### Crystals of space group P31c that contain nitrogen: band gaps

For 6 crystals of space group P31c that contain nitrogen, the band gaps were calculated with r2SCAN using GPAW 26.7.0, and the results are collected in the table below. The column for mean atomic mass follows from each formula alone and is independent of the calculations.

| crystal | band gap (eV) | mean atomic mass (u) |
|---|---|---|
| Ge3N4 | 2.78 | 39.1 |
| Si3Ge3N8 | 4.20 | 29.6 |
| Hf3Si3N8 | 2.78 | 52.3 |
| Zr3Si3N8 | 2.44 | 33.6 |
| Sn3N4 | 0.73 | 58.9 |
| Si3N4 | 5.38 | 20.0 |

At 5.38 eV, the band gap of Si3N4 exceeds that of every other entry, and at 0.73 eV, the band gap of Sn3N4 is below all the rest. Taken as a whole, the table suggests that a lower mean atomic mass usually accompanies a larger band gap. One departure from the trend involves Hf3Si3N8 and Zr3Si3N8. The band gap is 2.78 eV for Hf3Si3N8 and 2.44 eV for Zr3Si3N8, whereas the mean atomic mass is 52.3 u and 33.6 u respectively, so the mean atomic mass of Hf3Si3N8 is higher despite its larger band gap. Along the series Si3N4 5.38 eV, Ge3N4 2.78 eV, Sn3N4 0.73 eV, in which a single element is replaced by the one below it in the same group, the band gap falls at every step.